Volume per atom, density and density of states near the Fermi level in a set of crystals that contain selenium

The table below gives the volume per atom, density and density of states near the Fermi level of 10 crystals that contain selenium, calculated with rev-vdW-DF2 in Quantum ESPRESSO. Mean atomic masses are included for reference. They are fixed by the composition and do not come from the calculations.

```
crystal	volume per atom (Å³)	density (g/cm³)	DOS within 0.2 eV of the Fermi level (states/eV per atom)	mean atomic mass (u)
Nb2SeS3 (P3m1)	20.17	5.0	0.9	60.16
TaMoTeSe3 (P3m1)	22.53	7.9	0.6	106.90
TaPtSe4 (P2/m)	22.67	8.4	0.5	115.32
TaMo2Te4Se2 (P3m1)	25.09	7.7	0.5	115.69
NbWSe2S2 (P3m1)	19.90	6.9	0.5	83.13
PtMoTe3Se (P3m1)	24.45	8.5	0.4	125.47
WSnTe3Se (P3m1)	27.49	7.7	0.4	127.39
Cd2TeSe (P4/nmm)	25.48	7.0	0.4	107.85
ZrWSeS3 (P3m1)	20.88	6.0	0.3	75.04
SnSe (NiAs type)	27.71	5.9	0.2	98.84
```

In terms of density, PtMoTe3Se (8.5 g/cm³) and Nb2SeS3 (5.0 g/cm³) mark the two ends of the range. Crystals with a higher mean atomic mass tend, on the whole, to have a higher density as well. An exception is WSnTe3Se compared with TaPtSe4: although the mean atomic mass of WSnTe3Se is higher (127.39 u against 115.32 u), its density is lower (7.7 g/cm³ against 8.4 g/cm³). The lower density of WSnTe3Se compared with TaPtSe4, despite its heavier atoms, is explained by its volume per atom: 27.49 Å³, as opposed to 22.67 Å³.